**Calculated longitudinal speed of sound, density and Debye temperature of crystals that contain oxygen**

Each row of the table is one of 15 crystals that contain oxygen. The columns give the longitudinal speed of sound, density and Debye temperature. All entries were obtained with rigid-ion Morse in LAMMPS.

| crystal | longitudinal speed of sound (km/s) | density (g/cm³) | elastic Debye temperature (K) |
|---|---|---|---|
| BaGe2O5 (P-1) | 5.50 | 6.0 | 456.47 |
| Ba2Zr2Ge3O12 (R-3) | 6.12 | 6.0 | 434.36 |
| Ca2SiO4 (P2_1/c) | 6.20 | 3.0 | 412.69 |
| MgCoO2 (P3m1) | 6.33 | 4.0 | 412.34 |
| Ba2SrSn3O9 (P-3m1) | 6.34 | 6.9 | 502.56 |
| BaSrGe2O6 (Fm-3m) | 7.03 | 6.7 | 572.53 |
| Mg2Ge3O8 (C2/m) | 7.07 | 4.8 | 533.81 |
| CaZrO3 (R-3) | 7.23 | 4.3 | 522.55 |
| BaSr2Ti3O9 (P-3m1) | 7.33 | 5.4 | 593.74 |
| BaSrZr2O6 (Fm-3m) | 7.45 | 5.7 | 573.59 |
| MgZnSi2O6 (Cm) | 7.96 | 4.0 | 693.76 |
| TiO2 (Fd-3m) | 8.13 | 1.9 | 426.79 |
| Zr3SnO8 (R-3) | 8.58 | 6.3 | 699.64 |
| GeO2 (Pbcn) | 8.66 | 6.2 | 748.46 |
| Ca4Ti2SiGeO12 (I4/mmm) | 9.02 | 4.2 | 767.88 |

In most pairs of crystals, the one with the higher Debye temperature also has the higher longitudinal speed of sound. BaSrGe2O6 and TiO2 go against this tendency. BaSrGe2O6 has the higher Debye temperature, 572.53 K against 426.79 K. Yet its longitudinal speed of sound is lower, 7.03 km/s against 8.13 km/s.